Results for crystals of space group P-3m1: mean nearest-neighbour distance and maximum atomic spin moment

Below are mean nearest-neighbour distance and maximum atomic spin moment for 15 crystals of space group P-3m1. All numbers come from our own PBE calculations in VASP.

| crystal | mean nearest-neighbour distance (Å) | max. spin moment of an atom (μB) |
|---|---|---|
| Rb2LiFeF6 | 2.19 | 4.124 |
| Cu2Ru3 | 2.44 | 0.875 |
| Fe2Ni | 2.45 | 2.572 |
| FeCo5 | 2.48 | 2.463 |
| Co2NiCu3 | 2.50 | 1.642 |
| CrAuS2 | 2.52 | 2.921 |
| Fe5Pd | 2.54 | 2.804 |
| Al2Co | 2.57 | 1.432 |
| Co2NiPt3 | 2.58 | 1.988 |
| MnCo2RuPb2 | 2.67 | 3.455 |
| FeAuTe2 | 2.71 | 1.228 |
| TiSn | 2.77 | 0.807 |
| Nd2TeS2 | 2.90 | 2.902 |
| Ce2TeS2 | 2.90 | 0.949 |
| MgMn2Te3 | 2.91 | 4.219 |

The maximum atomic spin moment does not follow the mean nearest-neighbour distance in any clear way here. The maximum atomic spin moment spans from 0.807 μB for TiSn to 4.219 μB for MgMn2Te3. Ce2TeS2 matches MgMn2Te3 closely in mean nearest-neighbour distance (2.90 Å against 2.91 Å) but not in maximum atomic spin moment, where it has 0.949 μB against 4.219 μB.